Here we collect 12 crystals of space group R-3c. For each one the table gives the elastic constant C11 and band gap, calculated with PBEsol using VASP.

```
crystal  C11 (GPa)  band gap (eV)
CdGeO3      362.62            1.1
Ti2O3       353.42            0.0
LiWO3       274.53            0.0
MgSiO3      255.96            3.7
SeO3        245.05            0.8
MgGeO3      240.58            2.5
TeO3        200.37            1.3
Al5Co       181.09            0.0
ScBSe3      122.37            0.8
ZnSe3C      103.63            0.0
CaSe3C       57.31            1.0
InF3         38.24            4.1
```

The elastic constant C11 ranges from 38.24 GPa for InF3 up to 362.62 GPa for CdGeO3. We do not see any clear link between elastic constant C11 and band gap for these crystals. The 7 crystals that contain oxygen have a mean elastic constant C11 of 276.08 GPa. For the others the mean is 100.53 GPa. As a rule, PBEsol underestimates band gaps relative to measurement.